Bulk modulus, volume per atom and Debye temperature of 7 crystals that contain selenium, from LDA calculations in CP2K.

| crystal | bulk modulus (GPa) | volume per atom (Å³) | elastic Debye temperature (K) |
|---|---|---|---|
| Cd4Te2SeS (Pm) | 51 | 29.639 | 175.0 |
| HgSe (zinc blende) | 57 | 28.148 | 148.6 |
| GeBi2Te2Se2 (R-3m) | 54 | 27.199 | 183.0 |
| Pb3Se2S (Immm) | 61 | 26.186 | 224.1 |
| GaAgSe2 (I-42d) | 67 | 23.775 | 217.8 |
| In4SeS3 (Pm-3m) | 69 | 22.031 | 204.6 |
| GeSe (rock salt) | 70 | 21.036 | 356.8 |

The largest volume per atom belongs to Cd4Te2SeS at 29.639 Å³, the smallest volume per atom to GeSe at 21.036 Å³. Where volume per atom is larger, bulk modulus is mostly lower. An exception is HgSe: its volume per atom is larger than that of GeBi2Te2Se2 (28.148 Å³ against 27.199 Å³), yet its bulk modulus is higher (57 GPa against 54 GPa).